### Computed values for crystals of space group I-4 that contain oxygen: elastic constant C33, refractive index, elastic constant C12 and elastic constant C44

The table below lists the calculated elastic constant C33, refractive index, elastic constant C12 and elastic constant C44 of 9 crystals of space group I-4 that contain oxygen, obtained with PBEsol in VASP 6.6.1.

| crystal | C33 (GPa) | long-wavelength refractive index | C12 (GPa) | C44 (GPa) |
|---|---|---|---|---|
| MgSO4 | 22.17 | 1.40 | -5.98 | 6 |
| AlPO4 | 60.04 | 1.47 | -28.44 | 16 |
| AlNO4 | 65.77 | 1.66 | 10.95 | 33 |
| BeSeO4 | 67.33 | 1.68 | -11.45 | 29 |
| Hf2SiGeO8 | 356.30 | 2.12 | 196.32 | 84 |
| YTaSi2O8 | 317.59 | 2.14 | 188.65 | 86 |
| LiPbBO4 | 92.91 | 2.15 | 50.03 | 40 |
| ZrHfSiGeO8 | 344.62 | 2.15 | 192.09 | 82 |
| YTaGe2O8 | 296.51 | 2.23 | 170.35 | 67 |

At one end of the range sits YTaGe2O8, with a refractive index of 2.23. At the other end is MgSO4, with 1.40. Broadly, crystals with a higher refractive index also tend to have a higher elastic constant C33. Still, there are departures from the trend, such as YTaGe2O8 and Hf2SiGeO8. Here YTaGe2O8 has the higher refractive index, at 2.23 against 2.12, while its elastic constant C33 is lower, at 296.51 GPa against 356.30 GPa. Taken as a group, the 3 crystals that contain germanium show a mean refractive index of 2.17. For the remaining crystals the mean is 1.75. Compare YTaSi2O8 (refractive index 2.14, elastic constant C33 317.59 GPa) with LiPbBO4 (refractive index 2.15, elastic constant C33 92.91 GPa): nearly equal in refractive index, yet clearly apart in elastic constant C33.